# Vanadium-doped crystals and their substitution energy and change in volume per atom

What follows is a table of 11 vanadium-doped crystals with their substitution energy and change in volume per atom. None of the values is measured. All were calculated at the PBEsol level using the unnamed plane-wave code.

| crystal | crystal structure | defect | substitution energy (eV) | change in volume (%) |
|---|---|---|---|---|
| W | Pm-3n | V-doped, cell of 32 atoms | -0.1 | -0.56 |
| Ni | fcc | V-doped, cell of 27 atoms | -1.0 | 0.34 |
| Al5Mo | P6_322 | V-doped, cell of 36 atoms | 0.5 | -0.22 |
| YNbN2 | P6_3/mmc | V-doped, cell of 32 atoms | 1.2 | -0.96 |
| Pd | fcc | V-doped, cell of 27 atoms | -1.8 | -0.54 |
| CdTe | wurtzite | V-doped, cell of 36 atoms | 1.7 | -0.50 |
| W2MoSi6 | C222 | V-doped, cell of 36 atoms | -0.3 | -0.49 |
| W4Si5Ge3 | Cm | V-doped, cell of 36 atoms | -0.6 | -0.43 |
| WMoO6 | P4cc | V-doped, cell of 32 atoms | 1.0 | 2.00 |
| Ta15W | Pm-3m | V-doped, cell of 32 atoms | 0.3 | -0.76 |
| WSi4C5 | R3m | V-doped, cell of 40 atoms | -0.9 | -0.50 |

The substitution energy spans from -1.8 eV for V-doped Pd up to 1.7 eV for V-doped CdTe. The substitution energy and the change in volume per atom do not appear to be connected in any evident way here.